Using SevenNet with SevenNet-l3i5, we obtained the mean nearest-neighbour distances of 16 crystals of space group R3m, listed in the table below. No calculation was needed for the mean atomic mass, which follows from the formula.

```
crystal     mean atomic mass (u)  mean nearest-neighbour distance (Å)
Ga2In2As3P                  78.1                                2.532
HfCrCN                      64.1                                2.146
Al2Cd4AuIr                 111.6                                2.722
MgGaInO4                    39.0                                2.009
MgCdTe2                     98.0                                2.828
ZrTi4V2N7                   34.5                                2.104
B4SbAsP2                    37.7                                2.035
HfGe2N4                     54.3                                2.004
Zr2Hf3NO4                   79.6                                2.238
Mn2ZnCdTe4                  99.8                                2.731
Ga3In2Sb5                  104.8                                2.734
NiCu2Pt                     95.2                                2.552
GaAlN2                      31.2                                1.918
Zn2PI                       72.2                                2.442
Sb3As5                      92.5                                2.647
Cd7SeS6                     75.6                                2.578
```

As the mean nearest-neighbour distance grows, the mean atomic mass tends to grow with it, though not in every case. MgCdTe2 and Al2Cd4AuIr go against this tendency. MgCdTe2 has the larger mean nearest-neighbour distance (2.828 Å against 2.722 Å), yet its mean atomic mass, 98.0 u, is lower than that of Al2Cd4AuIr, 111.6 u. MgCdTe2 reaches the largest mean nearest-neighbour distance in the table (2.828 Å), while GaAlN2 has the smallest (1.918 Å).